### Crystals that contain cadmium: maximum zone-centre phonon frequency without LO shift, minimum optical phonon frequency, band gap and density

Here we look at 13 crystals that contain cadmium. For each one, the table gives the maximum zone-centre phonon frequency without LO shift, minimum optical phonon frequency, band gap and density, calculated with PBEsol using VASP.

```
crystal                   max. phonon at Γ, no LO shift (cm⁻¹)  min. optical phonon at Γ (cm⁻¹)  band gap (eV)  density (g/cm³)
Mg3Cd3As4 (P-42m)                                          307                           -51.18           0.00              4.8
KCdI3 (cubic perovskite)                                   120                           -37.07           0.00              4.4
MgCd5Te6 (P3m1)                                            261                            16.18           0.85              5.5
Cd3HgSeS3 (Pm)                                             287                            23.49           0.36              5.7
CdHg2S3 (P3m1)                                             284                            24.11           0.00              6.7
Cd2PCl (P3m1)                                              298                            27.69           0.00              4.4
AlCd7 (P4/mmm)                                             167                            36.49           0.00              8.2
Cd5Te4Se (I-4)                                             176                            40.10           0.58              5.8
Mg2Cd2Te3Se (C2)                                           274                            41.22           1.37              4.8
CdPdO3 (Cc)                                                684                            49.04           0.00              6.8
CdAu3 (Fm-3m)                                              136                            83.95           0.00             16.6
Li2CdPd (Heusler)                                          409                            96.24           0.00              6.6
CdAg3 (Cu3Au type)                                         163                           106.93           0.00             10.4
```

Of all the crystals in the table, CdAg3 has the highest minimum optical phonon frequency, 106.93 cm⁻¹, and Mg3Cd3As4 has the lowest, -51.18 cm⁻¹. Crystals with a higher density mostly have a higher minimum optical phonon frequency as well. CdHg2S3 and Mg2Cd2Te3Se go against this. With 6.7 g/cm³, CdHg2S3 has the higher density (for Mg2Cd2Te3Se it is 4.8 g/cm³), but the minimum optical phonon frequency of CdHg2S3, 24.11 cm⁻¹, is lower than that of Mg2Cd2Te3Se, 41.22 cm⁻¹. MgCd5Te6 and Cd2PCl are another exception: MgCd5Te6 has the higher density (5.5 g/cm³ against 4.4 g/cm³), yet its minimum optical phonon frequency is lower than that of Cd2PCl (16.18 cm⁻¹ against 27.69 cm⁻¹). The density is almost equal for CdHg2S3 (6.7 g/cm³) and Li2CdPd (6.6 g/cm³). Their minimum optical phonon frequency, however, differs clearly, with 24.11 cm⁻¹ for CdHg2S3 and 96.24 cm⁻¹ for Li2CdPd. On average, the minimum optical phonon frequency is 2.07 cm⁻¹ for the 3 crystals that contain magnesium and 45.10 cm⁻¹ for the remaining ones. With PBEsol, calculated band gaps are usually smaller than the measured ones. A quick word on reading this table: a negative phonon frequency here stands for an imaginary frequency. It tells us that the structure is not stable in this form.